Calculated mean nearest-neighbour distance and density for crystals of space group P3m1 that contain phosphorus

For 11 crystals of space group P3m1 that contain phosphorus, the mean nearest-neighbour distance and density were calculated with PBE+D4 using CP2K 2026.2, and the results are collected in the table below. Unlike the other columns, the mean atomic mass is taken from the formula rather than from the calculations.

```
crystal  mean atomic mass (u)  mean nearest-neighbour distance (Å)  density (g/cm³)
GaBPN                   31.38                                1.777              4.4
BAsPN                   32.68                                1.794              4.0
Al2PN                   24.74                                2.019              2.8
Ga2PN                   46.11                                2.075              4.9
In2PN                   68.66                                2.285              5.5
Ga3As2P                 65.00                                2.406              4.9
Al3SbP2                 44.11                                2.407              3.2
Al2SbP                  51.67                                2.446              3.5
GaIn2P3                 65.38                                2.453              4.5
Cd2PCl                  72.81                                2.560              4.3
In3SbP2                 88.03                                2.602              5.1
```

The mean atomic mass and the mean nearest-neighbour distance broadly rise together: entries whose mean atomic mass is higher mostly have a mean nearest-neighbour distance that is larger too. An exception is In2PN compared with Al2SbP: although the mean atomic mass of In2PN is higher (68.66 u against 51.67 u), its mean nearest-neighbour distance is smaller (2.285 Å against 2.446 Å).